Calculated minimum direct gap, volume per atom and density of crystals of space group Cm that contain phosphorus

The table lists the minimum direct gap, volume per atom and density of 15 crystals of space group Cm that contain phosphorus, calculated with PBE in VASP.

<table>
<tr><th>crystal</th><th>minimum direct gap (eV)</th><th>volume per atom (Å³)</th><th>density (g/cm³)</th></tr>
<tr><td>B5AsP2N2</td><td>0.226</td><td>9.623</td><td>3.8</td></tr>
<tr><td>Rb4P3Br3</td><td>1.999</td><td>46.910</td><td>2.4</td></tr>
<tr><td>Al5GaSbP5</td><td>0.887</td><td>22.210</td><td>3.0</td></tr>
<tr><td>Al5GaP6</td><td>2.013</td><td>20.867</td><td>2.6</td></tr>
<tr><td>Al3Ga2As2P3</td><td>1.728</td><td>21.918</td><td>3.5</td></tr>
<tr><td>Al5GaP5N</td><td>0.839</td><td>18.857</td><td>2.7</td></tr>
<tr><td>Al5GaAsP5</td><td>1.837</td><td>21.293</td><td>2.8</td></tr>
<tr><td>Al8SbP7</td><td>0.558</td><td>21.868</td><td>2.6</td></tr>
<tr><td>Ca2Mg4Bi3P</td><td>0.461</td><td>28.313</td><td>4.9</td></tr>
<tr><td>Al8In2Sb5P5</td><td>0.535</td><td>26.150</td><td>3.8</td></tr>
<tr><td>GaInAsP</td><td>0.181</td><td>25.026</td><td>4.8</td></tr>
<tr><td>Ag2P2Te3S3</td><td>0.779</td><td>28.658</td><td>4.4</td></tr>
<tr><td>Al6As5P</td><td>1.719</td><td>23.064</td><td>3.4</td></tr>
<tr><td>BiPSe4</td><td>0.693</td><td>33.498</td><td>4.6</td></tr>
<tr><td>Al6SbAs4P</td><td>1.401</td><td>24.072</td><td>3.5</td></tr>
</table>

Of the crystals listed, Al5GaP6 has the largest minimum direct gap (2.013 eV) and GaInAsP the smallest (0.181 eV). On the whole, the density tends to be lower where the minimum direct gap is larger. Al3Ga2As2P3 does not follow this pattern: its minimum direct gap is larger than that of Al8SbP7 (1.728 eV against 0.558 eV), yet its density is higher (3.5 g/cm³ against 2.6 g/cm³). Al6As5P and Al5GaP5N also run against the trend: Al6As5P has the larger minimum direct gap (1.719 eV against 0.839 eV), yet its density of 3.4 g/cm³ is higher than that of Al5GaP5N (2.7 g/cm³).